Below are 9 crystals that contain zinc. Their band gaps were calculated using r2SCAN as implemented in VASP 6.6.1. Before the calculations, the structures were relaxed using PBE. Note on the columns: the mean atomic mass is taken from the formula, not calculated.

```
crystal	structure	band gap (eV)	mean atomic mass (u)
ZnCd2	I4/mmm	0.0	96.7
Zn2TeSe	P4/mmm	0.0	84.3
Zn2CoAg	P4/mmm	0.0	74.4
MgZn3Se4	P3m1	1.9	67.0
Zn3Cd2O5	R3m	0.2	50.1
MgZnO2	Pmc2_1	2.5	30.4
MgZnO2	R3m	2.1	30.4
Mg6ZnCdO8	C2/m	3.2	28.2
Mg3ZnO4	R-3m	3.8	25.3
```

The mean band gap is 2.7 eV for the 5 crystals that contain magnesium and 0.1 eV for the others. Crystals with a larger band gap tend to have a lower mean atomic mass. Compare MgZn3Se4 and Zn3Cd2O5: 1.9 eV against 0.2 eV for the band gap, but 67.0 u against 50.1 u for the mean atomic mass, so the mean atomic mass of MgZn3Se4 is higher despite its larger band gap.